# Germanium-doped crystals: calculated change in volume per atom, maximum atomic spin moment and maximum gap near the Fermi level

Calculations with r2SCAN in the unnamed plane-wave code supply the change in volume per atom, maximum atomic spin moment and maximum gap near the Fermi level of 9 germanium-doped crystals, and the table collects the results.

| crystal | crystal structure | defect | change in volume (%) | max. spin moment of an atom (μB) | max. gap near the Fermi level (eV) |
|---|---|---|---|---|---|
| LaAsO4 | I4_1/a | Ge-doped, cell of 24 atoms | 0.6 | 0.17 | 4.7 |
| LaGaSe2O | Pca2_1 | Ge-doped, cell of 40 atoms | 0.2 | 0.17 | 1.0 |
| Al5HO8 | P6_3mc | Ge-doped, cell of 28 atoms | 3.5 | 0.18 | 2.7 |
| YAlO3 | R32 | Ge-doped, cell of 40 atoms | 1.6 | 0.19 | 2.1 |
| PtS | P4_2/mmc | Ge-doped, cell of 32 atoms | 0.7 | 0.20 | 0.3 |
| Ga2TeSe2 | I4_1md | Ge-doped, cell of 40 atoms | 0.4 | 0.21 | 0.8 |
| MgSiP2 | I-42d | Ge-doped, cell of 40 atoms | 0.9 | 0.25 | 0.7 |
| BeS | zinc blende | Ge-doped, cell of 54 atoms | 1.0 | 0.46 | 1.4 |
| MgTe | wurtzite | Ge-doped, cell of 36 atoms | -0.5 | 0.70 | 1.5 |

In this table, the maximum gap near the Fermi level and the change in volume per atom show no clear relation to each other. The change in volume per atom ranges from -0.5 % for Ge-doped MgTe up to 3.5 % for Ge-doped Al5HO8, so these two crystals mark the smallest and the largest change in volume per atom in the table. Grouping the table in two, the 4 crystals that contain oxygen reach a mean change in volume per atom of 1.5 %, and the other crystals one of 0.5 %.